**Calculated formation energy and mean nearest-neighbour distance for crystals of space group P2_1**

We used MACE with MACE-MPA-0 to calculate the formation energy and mean nearest-neighbour distance of 15 crystals of space group P2_1, and the table summarizes what came out.

| crystal | formation energy (eV/atom) | mean nearest-neighbour distance (Å) |
|---|---|---|
| CoPtSi2 | -0.466 | 2.3699 |
| Pd2TeS3 | -0.163 | 2.4460 |
| CoPdSi2 | -0.447 | 2.3784 |
| CrAlCuSb | 0.149 | 2.5804 |
| CoNiSi2 | -0.544 | 2.3333 |
| MnMoGe2 | -0.164 | 2.4910 |
| InSn2 | 0.036 | 3.0555 |
| SiGeO4 | -2.367 | 1.6474 |
| Na5InSe2S2 | -1.015 | 2.6970 |
| Al2CoRu | -0.436 | 2.4388 |
| SiGe4Sn | 0.032 | 2.4658 |
| VFeSi2 | -0.426 | 2.3234 |
| CrAlFeSb | 0.106 | 2.5259 |
| HfTiO4 | -3.380 | 1.9983 |
| CoIrSi2 | -0.600 | 2.3555 |

As a rule, though not in every case, the crystals with a higher formation energy are also those with a larger mean nearest-neighbour distance. VFeSi2 and Na5InSe2S2 go against this tendency: with a formation energy of -0.426 eV/atom, VFeSi2 exceeds Na5InSe2S2 (-1.015 eV/atom) in this respect, yet its mean nearest-neighbour distance, 2.3234 Å, is smaller than that of Na5InSe2S2, 2.6970 Å. At one end of the range sits CrAlCuSb, whose formation energy is 0.149 eV/atom, and at the other end sits HfTiO4, with -3.380 eV/atom. Going down the group in the series CoNiSi2 -0.544 eV/atom, CoPdSi2 -0.447 eV/atom, CoPtSi2 -0.466 eV/atom, the formation energy does not change in one direction throughout.